### Calculated density, Fermi velocity and mean nearest-neighbour distance of crystals that contain nickel

The table holds calculated density, Fermi velocity and mean nearest-neighbour distance of 14 crystals that contain nickel. Method: PBE. Program: CP2K.

\begin{tabular}{lrrrr}
\hline
crystal & structure & density (g/cm³) & mean Fermi velocity (×10⁵ m/s) & mean nearest-neighbour distance (Å) \\
\hline
AlNi & WC type & 5.656 & 6.01 & 2.4872 \\
AlNi & R-3m & 5.647 & 6.22 & 2.5093 \\
AlNiCu & Imm2 & 6.738 & 6.29 & 2.5244 \\
Al2Ni & I4/mmm & 4.621 & 7.97 & 2.5488 \\
NbNiCu2 & F-43m & 8.697 & 2.52 & 2.5854 \\
NiPtAsI & P3m1 & 9.247 & 3.32 & 2.5917 \\
NiRhRu2 & P3m1 & 11.319 & 3.24 & 2.5930 \\
Ni3Pt & Cu3Au type & 12.494 & 2.62 & 2.5933 \\
GaFeNiPt & F-43m & 11.616 & 3.10 & 2.6017 \\
Fe2NiPt & I4/mmm & 11.819 & 4.47 & 2.6240 \\
NiW2 & I4/mmm & 16.244 & 2.00 & 2.6690 \\
TaNiGe2 & I4/mmm & 10.554 & 2.66 & 2.6906 \\
NiAuSb2 & P-3m1 & 9.751 & 6.48 & 2.7055 \\
Ni2AgSn & F-43m & 9.281 & 5.40 & 2.7138 \\
\hline
\end{tabular}

Where the Fermi velocity is higher, the density is mostly lower. Fe2NiPt does not follow this. Its Fermi velocity is higher than that of NbNiCu2, 4.47 ×10⁵ m/s against 2.52 ×10⁵ m/s. Yet its density is higher: 11.819 g/cm³ against 8.697 g/cm³. NiW2 has the highest density in the table, 16.244 g/cm³. The lowest density belongs to Al2Ni, with 4.621 g/cm³. Split the table by whether the crystals contain aluminium. The 4 that do have a mean density of 5.665 g/cm³. The others have a mean of 11.102 g/cm³. Volumes from PBE are usually slightly too large. So the densities are slightly too low.